### A table of formation energy and density of states near the Fermi level for crystals that contain niobium

This table gives calculated values of formation energy and density of states near the Fermi level for 15 crystals that contain niobium. The calculations were done with r2SCAN in GPAW. The mean atomic mass in the table is not a result of the calculations. It follows directly from the chemical formula.

\begin{tabular}{lrrrr}
\hline
crystal & structure & formation energy (eV/atom) & DOS within 0.2 eV of the Fermi level (states/eV per atom) & mean atomic mass (u) \\
\hline
HfNbW2Mo2 & Imm2 & -0.06 & 0.5 & 138 \\
NbMo & Cmme & -0.06 & 0.6 & 94 \\
TaNbCo3Ru3 & P-4m2 & -0.10 & 1.0 & 94 \\
TaNb3As2P2 & Pmm2 & -0.91 & 0.2 & 84 \\
Hf2TaNb2C5 & C2/m & -0.90 & 0.3 & 78 \\
ZrNbNi2 & Pm & -0.27 & 1.0 & 75 \\
Nb2GeC & R-3m & -0.50 & 0.6 & 68 \\
Ta2Nb2VN5 & P-6m2 & -1.30 & 0.1 & 67 \\
NbAlCo2 & P4/mmm & -0.27 & 0.7 & 59 \\
TaNbO4 & Cmmm & -2.79 & 0.5 & 56 \\
Nb2MoCN2 & P3m1 & -0.70 & 0.5 & 54 \\
Ti2TaNbN4 & Cmmm & -1.51 & 0.4 & 53 \\
ZrNbCN & P4/mmm & -1.17 & 0.4 & 53 \\
Nb2CrCN2 & Imm2 & -0.83 & 0.4 & 46 \\
Sr2TiNbO6 & I4/m & -3.30 & 0.2 & 41 \\
\hline
\end{tabular}

- In most cases, a crystal whose density of states near the Fermi level is higher also has a higher formation energy.
- Compared with Hf2TaNb2C5, TaNbO4 has the higher density of states near the Fermi level (0.5 states/eV per atom against 0.3 states/eV per atom), yet its formation energy of -2.79 eV/atom is lower than the -0.90 eV/atom of Hf2TaNb2C5.
- Comparing ZrNbNi2 with HfNbW2Mo2 gives another counter-example. Of the two, ZrNbNi2 has the higher density of states near the Fermi level, 1.0 states/eV per atom rather than 0.5 states/eV per atom, and yet the formation energy of ZrNbNi2, -0.27 eV/atom, is lower than the -0.06 eV/atom found for HfNbW2Mo2.
- The mean formation energy is -0.27 eV/atom for the 3 crystals that contain molybdenum, and -1.15 eV/atom for those that do not.